Computed Poisson's ratio and effective hole mass of selected crystals of space group R3m

I calculated the Poisson's ratio and effective hole mass for 8 crystals of space group R3m with PBEsol, using VASP 6.6.1, and list the results below.

```
crystal     Poisson's ratio  hole mass (mₑ)
Ga3AlAs4              0.250           0.101
Ga5As2P3              0.242           0.155
Ga4InP5               0.254           0.250
BeCd3SeS3             0.343           0.322
ZnBe3Se2S2            0.255           0.426
RbK2Au3Sb2            0.320           0.430
Li3NbTe3Se            0.304           0.993
Si3GeSn2N8            0.232           1.116
```

The effective hole mass is largest for Si3GeSn2N8 and smallest for Ga3AlAs4. There is no evident tendency linking Poisson's ratio and effective hole mass among these entries. I find a mean effective hole mass of 0.169 mₑ for the 3 crystals that contain gallium and of 0.657 mₑ for the remainder.